Calculations with PBE in the unnamed code yielded the Poisson's ratio and density of 13 crystals of three elements, which are listed below.

| crystal | Poisson's ratio | density (g/cm³) |
|---|---|---|
| ScIn2N3 (Cmc2_1) | 0.3303 | 5.6 |
| ZrVSi2 (Pmmm) | 0.3264 | 5.3 |
| Ba3Sn2O7 (I4/mmm) | 0.2612 | 6.6 |
| KSbO3 (R-3) | 0.2853 | 4.3 |
| NaCuO2 (C2/m) | 0.2926 | 4.0 |
| Ga3InS6 (R3) | 0.3646 | 4.3 |
| La4BiSb3 (Pm-3m) | 0.2672 | 6.6 |
| BaEu3O4 (Pm-3m) | 0.2477 | 7.7 |
| Ga3AlAs4 (P-4m2) | 0.2337 | 4.7 |
| ZrSi3O8 (P2/m) | 0.2446 | 4.5 |
| GaIn4Sb5 (I-4m2) | 0.2715 | 5.4 |
| Sn3Se2S (Immm) | 0.2563 | 5.6 |
| NbBiO4 (Pnna) | 0.3604 | 7.0 |

The highest Poisson's ratio in the table is that of Ga3InS6, at 0.3646, whereas Ga3AlAs4, at 0.2337, has the lowest. We find no systematic dependence of the Poisson's ratio on the density among these crystals. For the 3 crystals that contain indium, the mean Poisson's ratio amounts to 0.3221. The remaining crystals average 0.2775.